## Calculated maximum atomic spin moment, density of states near the Fermi level and degree of spin polarisation near the Fermi level for crystals that contain nickel

Below, the table shows the maximum atomic spin moment, density of states near the Fermi level and degree of spin polarisation near the Fermi level of 9 crystals that contain nickel, as we calculate them with PW91 in FLEUR. We first relax all structures with PBE and then carry out the calculations on them. The mean atomic mass does not come from the calculations. It follows directly from the chemical formula.

| crystal | structure | mean atomic mass (u) | max. spin moment of an atom (μB) | DOS within 0.2 eV of the Fermi level (states/eV per atom) | degree of spin polarisation (%) |
|---|---|---|---|---|---|
| NiAgO2 | P6_3/mmc | 49.6 | 0.7 | 0.5 | 75.13 |
| Fe2Ni | I4/mmm | 56.8 | 2.5 | 0.8 | 34.13 |
| Mn3Co2Ni | P4/mmm | 56.9 | 3.2 | 0.8 | 59.54 |
| MnFeNi2 | P4/mmm | 57.0 | 3.4 | 0.8 | 38.60 |
| Fe3Co2Ni | P4/mmm | 57.3 | 2.8 | 1.1 | 70.52 |
| Fe2Co7Ni | P3m1 | 58.3 | 2.4 | 1.0 | 58.57 |
| Fe2Ni5Cu | Pmmm | 58.6 | 2.9 | 0.7 | 53.24 |
| Co2Ni3Cu2 | R3m | 60.1 | 1.8 | 1.0 | 65.48 |
| Ni3Pd | C2/m | 70.6 | 0.8 | 1.6 | 78.35 |

The largest maximum atomic spin moment we find is that of MnFeNi2, 3.4 μB, and the smallest maximum atomic spin moment is that of NiAgO2, 0.7 μB. Crystals with a larger maximum atomic spin moment tend to have a lower degree of spin polarisation near the Fermi level. Compared with Fe2Ni, Mn3Co2Ni goes against the trend. It has a larger maximum atomic spin moment, 3.2 μB instead of 2.5 μB, and still its degree of spin polarisation near the Fermi level of 59.54 % is higher than the 34.13 % of Fe2Ni. If we split the table, the 5 crystals that contain iron reach a mean maximum atomic spin moment of 2.8 μB, and the rest reach 1.6 μB.